Calculated formation energy and lattice parameter a for crystals of space group P3m1 that contain tellurium

We calculated the formation energy and lattice parameter a of 12 crystals of space group P3m1 that contain tellurium with LDA, using CP2K. The table collects the results. The mean atomic mass is read off the formula. It is not an output of the calculations.

| crystal | formation energy (eV/atom) | a (Å) | mean atomic mass (u) |
|---|---|---|---|
| In2GeSb2Te7 | −0.177 | 4.25 | 119.9 |
| AlCuTe2 | −0.242 | 4.21 | 86.4 |
| YGeSb3Te7 | −0.381 | 4.24 | 118.3 |
| Bi5SbTe5Se | −0.181 | 4.35 | 157.0 |
| Hg6Te5Se | −0.147 | 4.53 | 160.0 |
| ScGaGe2Te5 | −0.423 | 4.04 | 99.8 |
| GaSbTeSe2 | −0.243 | 3.95 | 95.4 |
| Bi2SbTe3 | −0.141 | 4.37 | 153.8 |
| Zn3HgTe2Se2 | −0.398 | 4.16 | 101.2 |
| GaBiTeSe2 | −0.272 | 4.01 | 112.8 |
| Zn5HgTeSe5 | −0.527 | 4.05 | 87.5 |
| TiMoTe3S | −0.624 | 3.50 | 93.1 |

Crystals with a higher formation energy mostly have a larger lattice parameter a too. GaSbTeSe2 and Zn3HgTe2Se2 go against this. GaSbTeSe2 has the higher formation energy, −0.243 eV/atom to −0.398 eV/atom, while its lattice parameter a of 3.95 Å is smaller than the 4.16 Å of Zn3HgTe2Se2. The lattice parameter a ranges from 3.50 Å for TiMoTe3S up to 4.53 Å for Hg6Te5Se.